# Crystals that contain hafnium: formation energy and volume per atom

For 10 crystals that contain hafnium, formation energy and volume per atom were computed at the MACE-MPA-0 level using MACE and are summarized in the table. Mean atomic masses are derived from the formulae and do not result from the calculations.

| crystal | formation energy (eV/atom) | volume per atom (Å³) | mean atomic mass (u) |
|---|---|---|---|
| ZrHfTi2O8 (C2/m) | -3.35 | 11.8 | 41.1 |
| Zr3HfSe8 (P-43m) | -1.08 | 24.3 | 90.3 |
| HfSnO4 (R-3m) | -2.61 | 11.0 | 60.2 |
| ZrHfPb2O6 (P4mm) | -2.65 | 14.9 | 78.0 |
| Sr2ZrHfS4O2 (C2/m) | -2.29 | 20.3 | 60.5 |
| HfMoN2 (P4/mmm) | -1.03 | 11.1 | 75.6 |
| BaSrHfTiO6 (P4mm) | -3.38 | 13.6 | 54.7 |
| HfC2 (P6/mmm) | 0.70 | 9.2 | 67.5 |
| ZrHfS4 (P-4m2) | -1.30 | 20.8 | 66.3 |
| HfGa5Co (P4/mmm) | -0.38 | 16.0 | 83.7 |

Crystals with a higher formation energy tend to have a higher mean atomic mass. HfC2 deviates from this trend: its formation energy (0.70 eV/atom) exceeds that of Zr3HfSe8 (-1.08 eV/atom), yet its mean atomic mass (67.5 u) is lower than that of Zr3HfSe8 (90.3 u). The tendency is also broken by ZrHfS4 relative to ZrHfPb2O6: formation energy of -1.30 eV/atom against -2.65 eV/atom, but mean atomic mass of 66.3 u against 78.0 u, so the mean atomic mass of ZrHfS4 is lower despite its higher formation energy. HfC2 has the highest formation energy in the table (0.70 eV/atom), and BaSrHfTiO6 has the lowest formation energy (-3.38 eV/atom).

Calculations of this type do not determine synthesisability. Several of the crystals considered may exist only on paper.